**Table of volume per atom and effective hole mass for crystals of four elements**

The table lists the volume per atom and effective hole mass of 11 crystals of four elements, calculated with PBE+U in VASP 6.6.1. The mean atomic mass is not a calculated result but follows from the formula.

```
crystal     structure  volume per atom (Å³)  mean atomic mass (u)  hole mass (mₑ)
Mg2SiGeO6          R3                   9.6                 24.53           2.268
TiSiSn2O8       I-4m2                  11.8                 36.78           4.308
BaZrAl2O6         R32                  11.1                 37.85           1.082
ScGaCu2O4       P-3m1                  12.3                 38.22           2.598
Hf2TiSiO8       I-4m2                  11.7                 46.74           4.870
ZrTiSn2O6       Fm-3m                  13.5                 47.25           0.395
Ba3Ti2SnO9     P4/mmm                  13.8                 51.36           1.174
InCuSeS            Cc                  23.7                 72.35           0.295
LuBi2ClO4      P4/mmm                  17.0                 86.55           0.881
MgPb2SeS2        P3m1                  24.8                 96.97           0.223
V2MnCoBi2         R3m                  17.8                105.62           1.023
```

Effective hole mass and volume per atom tend to move in opposite directions, a larger effective hole mass mostly paired with a smaller volume per atom. Against this tendency, ScGaCu2O4 has a larger effective hole mass than BaZrAl2O6 (2.598 mₑ against 1.082 mₑ) and yet a larger volume per atom (12.3 Å³ against 11.1 Å³).

At 4.870 mₑ, the effective hole mass of Hf2TiSiO8 is the largest in the table. At 0.223 mₑ, that of MgPb2SeS2 is the smallest. For the 3 crystals that contain silicon, the mean effective hole mass is 3.815 mₑ. For the rest it is 0.959 mₑ.